## Calculated defect formation energy and gap between filled and empty levels of point defects in crystals that contain cadmium

The table below lists the defect formation energy and gap between filled and empty levels of 17 point defects in crystals that contain cadmium, all calculated with r2SCAN in GPAW 26.7.0.

```
crystal,crystal structure,defect,defect formation energy (eV),gap between filled and empty levels (eV)
CdP2,Pna2_1,"P interstitial, cell of 25 atoms",2.297,0.00
CdCu2GeSe4,I-42m,"Cu-on-Ge antisite, cell of 32 atoms",1.038,0.00
ZnCdHgS3,P3m1,"F interstitial, cell of 25 atoms",-1.342,0.00
Zn3CdAs8,C222,"As vacancy (next to 2 As, 1 Cd and 1 Zn), cell of 23 atoms",1.688,0.00
CdPbTeSe,R3m,"Pb vacancy, cell of 27 atoms",1.908,0.00
MgCd2S3,P3m1,"Cd vacancy (site 1 of 2), cell of 23 atoms",4.630,0.00
Cd2AsP3,C2,"Cd interstitial, cell of 25 atoms",1.543,0.00
Cd5Te2SeS2,R3m,"Te vacancy (site 1 of 2), cell of 29 atoms",2.447,0.68
Cd2PbTe2Se,Cm,"Te vacancy (site 4 of 4), cell of 35 atoms",2.435,1.05
Cd3Se2S,P3m1,"Se vacancy (site 1 of 4), cell of 35 atoms",3.120,1.34
Zn5CdSe3S3,P3m1,"S-on-Se antisite (next to 3 Cd and 1 Zn), cell of 36 atoms",-0.363,1.57
CdSe,zinc blende,"Se vacancy, cell of 31 atoms",3.337,1.78
CdS,wurtzite,"S vacancy, cell of 35 atoms",1.583,1.95
Mg2ZnCdTe4,Cm,"Mg-on-Cd antisite, cell of 32 atoms",-0.972,1.98
CdZnS2,P-4m2,"S vacancy, cell of 31 atoms",3.069,2.03
MgZnCd2S4,Pm,"Cd-on-Zn antisite, cell of 32 atoms",0.209,2.20
MgCdS2,P3m1,"Cd-on-Mg antisite, cell of 36 atoms",1.698,2.41
```

The crystals the S vacancy in CdS and the Mg-on-Cd antisite in Mg2ZnCdTe4 have nearly the same gap between filled and empty levels (1.95 eV and 1.98 eV), but clearly different values of defect formation energy (1.583 eV and -0.972 eV). No clear connection between the gap between filled and empty levels and the defect formation energy can be seen among these crystals. Of the crystals listed, 4 contain magnesium. Their mean gap between filled and empty levels is 1.65 eV, while the mean for all others is 0.80 eV. The defect energies are for neutral defects, with atoms exchanged with the pure elements.